CP2K was used with PBE to calculate maximum zone-centre phonon frequency without LO shift, minimum optical phonon frequency and density of states near the Fermi level. The calculations cover 7 crystals of space group R-3m. The table below gives the results.

```
crystal  max. phonon at Γ, no LO shift (cm⁻¹)  min. optical phonon at Γ (cm⁻¹)  DOS within 0.2 eV of the Fermi level (states/eV per atom)
PtRh                                   218.91                              118                                                      1.777
ScAlBi2                                178.12                               63                                                      0.565
HgSnSe2                                124.94                               57                                                      0.372
TaNbC2                                 660.58                               98                                                      0.346
Ta2CS                                  687.95                              150                                                      0.341
SnP3                                   396.11                               75                                                      0.234
SnC                                    800.51                               80                                                      0.120
```

Crystals with a higher density of states near the Fermi level mostly have a lower maximum zone-centre phonon frequency without LO shift. PtRh and HgSnSe2 are an example of an exception. Although the density of states near the Fermi level of PtRh is higher, at 1.777 states/eV per atom against 0.372 states/eV per atom, its maximum zone-centre phonon frequency without LO shift is higher, at 218.91 cm⁻¹ against 124.94 cm⁻¹. The 3 crystals that contain tin have a mean density of states near the Fermi level of 0.242 states/eV per atom. The other crystals have a mean density of states near the Fermi level of 0.757 states/eV per atom. The density of states near the Fermi level is highest for PtRh (1.777 states/eV per atom) and lowest for SnC (0.120 states/eV per atom).